Table of density and volume per atom for crystals of space group F-43m

Below are the density and volume per atom of 13 crystals of space group F-43m. These were computed, not measured. We used PBEsol as run in VASP 6.6.1. Unlike the other columns, the mean atomic mass was not computed. It was derived from the formula.

| crystal | density (g/cm³) | mean atomic mass (u) | volume per atom (Å³) |
|---|---|---|---|
| LiLuRhSb | 9.89 | 102 | 17.070 |
| TaCo4Mo | 11.95 | 85 | 11.870 |
| TaNbCo4 | 11.57 | 85 | 12.185 |
| TaNbMn4 | 10.75 | 82 | 12.713 |
| Sc2InPd | 6.89 | 78 | 18.750 |
| CsRbYTlCl6 | 3.42 | 72 | 35.119 |
| KEuHfNbO6 | 7.05 | 56 | 13.152 |
| ScTiCo4 | 7.45 | 55 | 12.203 |
| SrCaHfGeO6 | 6.57 | 47 | 12.007 |
| MgTi4ZnS8 | 3.47 | 38 | 18.388 |
| ZnSeO4 | 3.51 | 35 | 16.409 |
| BaAlCuH6 | 3.82 | 26 | 11.309 |
| TiSi5N8 | 4.07 | 21 | 8.747 |

Mean atomic mass and density tended to rise together. A higher mean atomic mass usually came with a higher density. CsRbYTlCl6 went against this. Its mean atomic mass was higher than that of TiSi5N8 (72 u against 21 u). Yet its density was lower: 3.42 g/cm³ against 4.07 g/cm³. CsRbYTlCl6 had heavier atoms than TiSi5N8 but a lower density. The reason was space. The volume per atom was 35.119 Å³ for CsRbYTlCl6 and 8.747 Å³ for TiSi5N8. Dividing mass by this volume put CsRbYTlCl6 behind. Likewise, Sc2InPd did not follow the pattern when set against ScTiCo4. Its mean atomic mass was higher: 78 u compared with 55 u. Its density was nevertheless lower: 6.89 g/cm³ compared with 7.45 g/cm³. The volume per atom of Sc2InPd was 18.750 Å³. For ScTiCo4 it was 12.203 Å³. That difference explained the result. Sc2InPd had the heavier atoms but was still the less dense of the two, because density is mass per atom over volume per atom. The 3 crystals that contain tantalum had a mean density of 11.42 g/cm³. The others averaged 5.61 g/cm³. The density was highest for TaCo4Mo (11.95 g/cm³) and lowest for CsRbYTlCl6 (3.42 g/cm³).